## The maximum atomic spin moment and maximum gap near the Fermi level of point defects in crystals that contain aluminium

Here we turn to 12 point defects in crystals that contain aluminium. Their maximum atomic spin moment and maximum gap near the Fermi level, as calculated with LDA in CP2K, are listed in the table that follows.

| crystal | crystal structure | defect | max. spin moment of an atom (μB) | max. gap near the Fermi level (eV) |
|---|---|---|---|---|
| Al2AsP | P-4m2 | As vacancy, cell of 31 atoms | 0.1 | 0.346 |
| GaAlN2 | P-4m2 | Ge-doped, cell of 32 atoms | 0.5 | 0.978 |
| AlP | zinc blende | 6.25% Br | 0.0 | 1.054 |
| Al2PBrCl2 | P2/m | Zr-doped, cell of 24 atoms | 0.8 | 1.272 |
| ZnAlInS4 | I-4 | Ge-doped, cell of 35 atoms | 0.2 | 1.431 |
| AlGaIn2O6 | P-6m2 | Zn-doped, cell of 40 atoms | 0.1 | 1.677 |
| Ga3AlN4 | Cmm2 | Al vacancy, +1% biaxial strain in the (110) plane, cell of 31 atoms | 0.7 | 1.748 |
| ScAl5N6 | R3 | Pb-doped, cell of 48 atoms | 0.3 | 2.221 |
| AlBN2 | – | Si-doped, sheet, cell of 32 atoms | 0.4 | 2.450 |
| GaAl3N4 | P-43m | Al vacancy, cell of 31 atoms | 0.7 | 2.625 |
| LaScAlBiO6 | R3 | Zn-doped, cell of 40 atoms | 0.1 | 2.875 |
| AlF3 | R-3c | Cd-doped, cell of 32 atoms | 0.2 | 6.606 |

In this table, the maximum atomic spin moment and the maximum gap near the Fermi level show no clear relation to each other. The maximum atomic spin moment is largest for Zr-doped Al2PBrCl2, where it reaches 0.8 μB, and smallest for AlP with 6.25% Br, where it comes to 0.0 μB. Among the crystals, 5 contain nitrogen. Their maximum atomic spin moment averages 0.5 μB, and that of the others averages 0.2 μB.